Computed band gap and electron affinity for films that contain indium

This table holds band gap and electron affinity for 11 films that contain indium. The calculations used PBEsol+D3(BJ) as implemented in SIESTA 5.4.2. Geometries were taken from an earlier relaxation with PBE.

```
crystal,crystal structure,film,band gap (eV),electron affinity (eV)
GaIn2SbAs2(010),Imm2,6.5 Å,0.32,4.17
GaInP2(11-20),R3m,6.1 Å,0.57,4.65
GaIn3N4(010),Cm,7.0 Å,0.73,4.68
In2SeS2(100),C2,9.9 Å,0.93,5.02
GaInAsP(11-20),R3m,12.4 Å,1.03,3.97
AlInHgO4(11-20),R3m,6.7 Å,1.04,4.94
AlInCdO4(11-20),R3m,8.4 Å,1.06,4.73
In5As2P3(11-20),R3m,8.6 Å,1.14,3.89
InSb(10-10),wurtzite,4.0 Å,1.18,3.65
AlInAs2(11-20),R3m,8.4 Å,1.25,3.87
GaInO3(100),C2/m,6.5 Å,1.71,5.03
```

The electron affinity is largest for GaInO3(100), with 5.03 eV, and smallest for InSb(10-10), with 3.65 eV. The electron affinity and the band gap show no clear relation in this table. The mean electron affinity is 3.98 eV for the 4 crystals that contain arsenic and 4.67 eV for the rest.